A table of effective hole mass, longitudinal speed of sound and Poisson's ratio for crystals that contain tellurium

Every value in the table below is a calculated one: GPAW 26.7.0 was used with PBEsol to obtain the effective hole mass, longitudinal speed of sound and Poisson's ratio of 9 crystals that contain tellurium.

| crystal | hole mass (mₑ) | longitudinal speed of sound (km/s) | Poisson's ratio |
|---|---|---|---|
| PbTe (rock salt) | 0.092 | 3.13 | 0.246 |
| B2Te5 (I4/m) | 0.294 | 3.14 | 0.142 |
| Zn5HgTe6 (Cm) | 0.158 | 3.57 | 0.305 |
| Ba4TeSe3 (Pm-3m) | 0.388 | 3.60 | 0.258 |
| MgZn2BeTe4 (P3m1) | 0.323 | 3.86 | 0.310 |
| Mg3Te2Se (I-4m2) | 0.430 | 3.93 | 0.358 |
| Zn3Te2Se (I-4m2) | 0.188 | 3.97 | 0.299 |
| SrTeO3 (P2_1/m) | 0.554 | 3.99 | 0.316 |
| Mg3Te2S (I-4m2) | 0.460 | 4.15 | 0.363 |

Mg3Te2S stands out with the highest Poisson's ratio in the table (0.363), while the lowest Poisson's ratio belongs to B2Te5 (0.142). The Poisson's ratio follows the longitudinal speed of sound fairly well here. In most pairs of crystals, the one with the higher longitudinal speed of sound also has the higher Poisson's ratio. Zn3Te2Se and MgZn2BeTe4 are an example that does not fit. Although the longitudinal speed of sound of Zn3Te2Se is higher (3.97 km/s, versus 3.86 km/s for MgZn2BeTe4), its Poisson's ratio is lower (0.299, versus 0.310).